The table lists the density and minimum optical phonon frequency of 9 crystals of space group P3m1, calculated with PBEsol in the unnamed code.

| crystal | density (g/cm³) | min. optical phonon at Γ (cm⁻¹) |
|---|---|---|
| ZrSi7C8 | 3.630 | -40.81 |
| AlAuTe2 | 6.581 | 23.76 |
| SnPb7 | 8.063 | 10.38 |
| Ga6PN5 | 5.699 | 56.60 |
| Ga2InAs3 | 5.412 | 42.78 |
| InBSbN | 6.356 | 64.05 |
| W3MoN4 | 12.662 | 47.85 |
| Al2GaSb3 | 4.672 | 41.78 |
| Al6CoNiCu2 | 4.862 | 102.88 |

The highest minimum optical phonon frequency in the table belongs to Al6CoNiCu2, the lowest minimum optical phonon frequency to ZrSi7C8. No tendency connects the density with the minimum optical phonon frequency among these crystals. In the table, an imaginary phonon frequency is given as a negative number. A mode of this kind means that the structure, as given, is unstable.